# Calculated formation energy and elastic constant C11 of crystals that contain manganese

The table below lists the formation energy and elastic constant C11 of 14 crystals that contain manganese, calculated at the MACE-MPA-0 level with MACE.

| crystal | formation energy (eV/atom) | C11 (GPa) |
|---|---|---|
| LaMn2Ge2C (P4/mmm) | -0.42 | 226 |
| MnPtSn (P4_2/mmc) | -0.29 | 153 |
| Mn3Ga2Co6Si (I4/mmm) | -0.32 | 343 |
| GdMn2Sb2 (P-3m1) | -0.25 | 70 |
| Zr2Mn3Fe3N2 (P-4m2) | -0.32 | 245 |
| Mn3Cr3Bi2 (P-6m2) | 0.40 | 85 |
| Mn2Co3Ni3 (P-4m2) | -0.04 | 258 |
| MnPtGe (P4_2/mmc) | -0.28 | 146 |
| NaLiMn4S8 (F-43m) | -0.71 | 68 |
| TaNbMnMo3 (R3m) | -0.01 | 316 |
| Mn2FeC6N6 (P-31m) | 0.10 | 109 |
| Mn3AlPt4 (Im-3m) | -0.55 | 174 |
| Mn2GaCdNi4 (R-3m) | -0.14 | 247 |
| MnFe2Co2NiPdPt (R3m) | 0.03 | 261 |

The highest elastic constant C11 in the table is found for Mn3Ga2Co6Si, at 343 GPa, and the lowest for NaLiMn4S8, at 68 GPa. The formation energy does not follow the elastic constant C11 in any evident way across this set. Averaged over the 3 crystals that contain cobalt, the elastic constant C11 is 287 GPa, compared with 167 GPa for the others.